### Crystals of three elements: volume per atom and density

We calculated volume per atom and density for 15 crystals of three elements with MACE-MPA-0+D3(BJ), using MACE 0.3.16, and put the results in the table below. The mean atomic mass is fixed by the formula alone and isn't an output of the calculations.

| crystal | structure | volume per atom (Å³) | mean atomic mass (u) | density (g/cm³) |
|---|---|---|---|---|
| Si3Ge3N8 | C2 | 10.525 | 30 | 4.668 |
| TiGeO4 | Cmmm | 10.016 | 31 | 5.098 |
| Mg3CdO4 | P-43m | 12.928 | 31 | 4.003 |
| MgGeN2 | Pna2_1 | 11.929 | 31 | 4.348 |
| In2Ge2O7 | Fd-3m | 10.738 | 44 | 6.845 |
| Ga2NiS4 | P-3m1 | 18.807 | 47 | 4.117 |
| Y3InN4 | Cmmm | 14.005 | 55 | 6.485 |
| MoSeS | P-6m2 | 18.957 | 69 | 6.044 |
| Sn4Se3S5 | Pm | 23.396 | 73 | 5.158 |
| Sb2SeS2 | Pnma | 25.134 | 77 | 5.109 |
| AlIn2As3 | P3m1 | 26.515 | 80 | 5.025 |
| Hf5SeS9 | P3m1 | 21.805 | 84 | 6.397 |
| Ga2In3As5 | Cm | 26.352 | 86 | 5.410 |
| La2Se2O | Pnma | 24.141 | 90 | 6.215 |
| WMoSe4 | Cm | 20.398 | 99 | 8.082 |

AlIn2As3 has the largest volume per atom here, 26.515 Å³. At the other end is TiGeO4, with 10.016 Å³. Roughly speaking, crystals with a higher mean atomic mass tend to have a larger volume per atom too. WMoSe4 and Sb2SeS2 don't follow the trend. The mean atomic mass of WMoSe4 is 99 u, that of Sb2SeS2 77 u, yet WMoSe4 has the smaller volume per atom: 20.398 Å³ against 25.134 Å³. Take the 4 crystals that contain germanium: mean volume per atom 10.802 Å³. The others: mean volume per atom 21.131 Å³.